The table below collects the longitudinal speed of sound, minimum optical phonon frequency, transverse speed of sound and bulk modulus for 11 crystals that contain samarium, computed with PET-OMat-S in UPET.

```
crystal            structure  longitudinal speed of sound (km/s)  min. optical phonon at Γ (cm⁻¹)  transverse speed of sound (km/s)  bulk modulus (GPa)
SmAgO3      cubic perovskite                                5.20                           −172.9                               2.3              151.95
SmCoPF                P4/nmm                                5.56                             86.7                               3.2              127.70
SmTi2AlN              P4/mmm                                5.95                            −54.0                               3.3              116.55
NaSmNi4Si2             P-6m2                                4.54                             54.0                               2.4               72.97
SmInRh2Bi               I4mm                                2.98                             42.9                               1.3               65.88
SmLuTe2                 R-3m                                3.32                             54.0                               1.6               61.07
NaSmS2                P4/mmm                                4.96                             68.1                               2.8               60.35
Sm2TeS2                P-3m1                                3.89                             68.8                               1.9               58.49
SmTe               NiAs type                                3.49                             94.5                               1.8               58.10
SmBiTe                P4/nmm                                3.16                             40.5                               1.8               49.67
LaSm                    R-3m                                2.58                             33.4                               1.4               26.99
```

Here the minimum optical phonon frequency doesn't say much about the bulk modulus, and the two don't line up in any clear way.

One thing to keep in mind with this table: the negative frequencies aren't really negative. They're imaginary frequencies written with a minus sign, and an imaginary frequency means the structure isn't stable as it stands.